The elastic constant C44, lattice parameter a and density of crystals of space group P6/mmm that contain germanium from calculation

For 6 crystals of space group P6/mmm that contain germanium, the elastic constant C44, lattice parameter a and density were computed at the MACE-MPA-0 level with MACE. The values are given in the table.

```
crystal,C44 (GPa),a (Å),density (g/cm³)
ScRe6Ge6,31.96,5.40,12.8
GaIr3Ge2,48.19,5.45,12.8
GaRh3Ge2,55.07,5.46,8.6
MnCoGe2,71.74,5.01,7.5
GaCo3Ge2,76.72,5.03,7.8
YMn6Si2Ge2Sn2,77.16,5.23,7.1
```

Among these crystals, the elastic constant C44 was highest for YMn6Si2Ge2Sn2, with 77.16 GPa, and lowest for ScRe6Ge6, with 31.96 GPa. In general, a higher density went together with a lower elastic constant C44, although not in every case. One deviation concerned GaCo3Ge2 and MnCoGe2. Although GaCo3Ge2 had the higher density, with 7.8 g/cm³ against 7.5 g/cm³, its elastic constant C44 (76.72 GPa) was higher than that of MnCoGe2 (71.74 GPa). In the series GaCo3Ge2 76.72 GPa, GaRh3Ge2 55.07 GPa, GaIr3Ge2 48.19 GPa, where only one element changed down its group, the elastic constant C44 dropped with each step.